The table lists the calculated substitution energy and density of states near the Fermi level of 11 point defects in crystals that contain tellurium, obtained with r2SCAN+D3(BJ) in VASP.

| crystal | crystal structure | defect | substitution energy (eV) | DOS within 0.4 eV of the Fermi level (states/eV per atom) |
|---|---|---|---|---|
| HfTiTe2Se2 | Pm | Cl-doped, cell of 24 atoms | -1.389 | 0.411 |
| TiTe2 | CdI2 type | Cl-doped, cell of 27 atoms | -1.171 | 0.495 |
| Zr3TiTe7Se | P3m1 | I-doped, cell of 36 atoms | -0.443 | 0.410 |
| ZrHfTa2Te8 | P2/m | Nb-doped, cell of 24 atoms | -0.359 | 0.432 |
| PtTeSe | P3m1 | Al-doped, cell of 27 atoms | -0.351 | 0.266 |
| HfTaTeSe3 | Pm | Cl-doped, cell of 24 atoms | -0.178 | 0.434 |
| PtTeS | P-3m1 | Sb-doped, cell of 24 atoms | 0.090 | 0.396 |
| Pt3Te2Se2S2 | P3m1 | As-doped, cell of 36 atoms | 0.200 | 0.235 |
| Hf2TeSe2S | P3m1 | As-doped, cell of 24 atoms | 1.005 | 0.186 |
| Zr3PtTe4S4 | Pm | As-doped, cell of 24 atoms | 1.826 | 0.246 |
| Hf3Te2S4 | P3m1 | Ta-doped, cell of 36 atoms | 2.662 | 0.265 |

Crystals with a higher substitution energy generally have a lower density of states near the Fermi level. The tendency does not hold for Cl-doped HfTaTeSe3 and I-doped Zr3TiTe7Se: the substitution energy of Cl-doped HfTaTeSe3 is higher (-0.178 eV against -0.443 eV), while its density of states near the Fermi level is higher (0.434 states/eV per atom against 0.410 states/eV per atom).

The comparison of Ta-doped Hf3Te2S4 with As-doped Pt3Te2Se2S2 also runs counter to the tendency. The substitution energy of Ta-doped Hf3Te2S4 is higher (2.662 eV against 0.200 eV), while its density of states near the Fermi level (0.265 states/eV per atom) is higher than that of As-doped Pt3Te2Se2S2 (0.235 states/eV per atom). For the 5 crystals that contain sulfur, the mean density of states near the Fermi level is 0.266 states/eV per atom, against 0.408 states/eV per atom for the others. Among these crystals the density of states near the Fermi level is highest for Cl-doped TiTe2 (0.495 states/eV per atom) and lowest for As-doped Hf2TeSe2S (0.186 states/eV per atom). Each defect is neutral, and its energy assumes that atoms are exchanged with the pure elements.